Computed shear modulus, volume per atom and bulk modulus, crystals of two elements

For 12 crystals of two elements, the table gives the shear modulus, volume per atom and bulk modulus as calculated with PET-OMat-S in UPET.

```
crystal	shear modulus (GPa)	volume per atom (Å³)	bulk modulus (GPa)
InTe (rock salt)	19	31.15	48
Ru3Sn2 (R-3m)	25	17.96	152
Cu3Ge (Cu3Au type)	28	12.79	114
Al3Cu (P4/mmm)	28	14.87	91
YSb (rock salt)	31	29.91	59
Mg2Pt (P6_222)	32	19.15	77
ZnPd (P4/mmm)	51	14.46	139
Cu8Pt (I4/mmm)	51	12.29	153
Ni3Pd (P-6m2)	63	12.13	189
Co3C (R-3c)	79	9.64	213
Co3Pd (R-3m)	88	12.17	185
TaAs (WC type)	101	17.63	168
```

At the top of the range for volume per atom stands InTe with 31.15 Å³. At the bottom stands Co3C with 9.64 Å³. As a rule, where the bulk modulus is higher, the volume per atom is smaller. The tendency does not hold for TaAs and Cu3Ge. With 168 GPa against 114 GPa, TaAs has the higher bulk modulus, yet its volume per atom (17.63 Å³) is larger than that of Cu3Ge (12.79 Å³).